For 8 crystals of space group C2/c, the table gives the minimum direct gap and volume per atom as obtained from r2SCAN+D3(BJ)-ATM calculations carried out with the unnamed code.

\begin{tabular}{lrr}
\hline
crystal & minimum direct gap (eV) & volume per atom (Å³) \\
\hline
NaMgBO3 & 4.69 & 9.8 \\
NaMgGaO3 & 3.13 & 11.4 \\
Ta2O5 & 3.88 & 11.9 \\
YNbO4 & 4.31 & 12.2 \\
CF4 & 10.52 & 12.7 \\
LaBiO4 & 1.52 & 14.7 \\
Ta2S5 & 0.71 & 21.2 \\
Ta2Se5 & 0.27 & 24.1 \\
\hline
\end{tabular}

There is a general tendency in the table for the minimum direct gap to be smaller when the volume per atom is larger. The trend does not hold for CF4 and NaMgGaO3. With 12.7 Å³, CF4 has the larger volume per atom (against 11.4 Å³ for NaMgGaO3), but its minimum direct gap is larger: 10.52 eV against 3.13 eV.